## Point defects in crystals that contain oxygen: maximum atomic spin moment and maximum gap near the Fermi level

The table below lists the maximum atomic spin moment and maximum gap near the Fermi level of 7 point defects in crystals that contain oxygen, and every value in it was calculated with r2SCAN+D3(BJ) in the unnamed plane-wave code. For these calculations we started from crystal structures that had been relaxed with r2SCAN.

```
crystal    crystal structure                                      defect  max. spin moment of an atom (μB)  max. gap near the Fermi level (eV)
CO2                   P3_121                   B-doped, cell of 54 atoms                               0.1                               6.974
Si3GeO8                   C2                  Ga-doped, cell of 48 atoms                               0.2                               5.237
MgZnO2                  P3m1  Zn vacancy (site 1 of 3), cell of 47 atoms                               0.2                               2.979
SiGeO4                    C2            F interstitial, cell of 37 atoms                               0.5                               3.858
Li2GeO3               Cmc2_1                   N-doped, cell of 36 atoms                               0.6                               1.822
SrHfO3                  Pnma                Hf vacancy, cell of 39 atoms                               0.7                               3.857
Zr2HfTiO8              I-42m                   V-doped, cell of 60 atoms                               0.9                               1.350
```

If we sort the table by maximum gap near the Fermi level, B-doped CO2 comes out on top with 6.974 eV, and V-doped Zr2HfTiO8 sits at the bottom with 1.350 eV. As a rule of thumb for this table, a larger maximum gap near the Fermi level mostly comes with a smaller maximum atomic spin moment, even if not every pair of crystals follows it. The comparison of the F interstitial in SiGeO4 with the Zn vacancy in MgZnO2 goes against the trend. Although the F interstitial in SiGeO4 has the larger maximum gap near the Fermi level of the two, 3.858 eV rather than 2.979 eV, its maximum atomic spin moment is larger: 0.5 μB against 0.2 μB.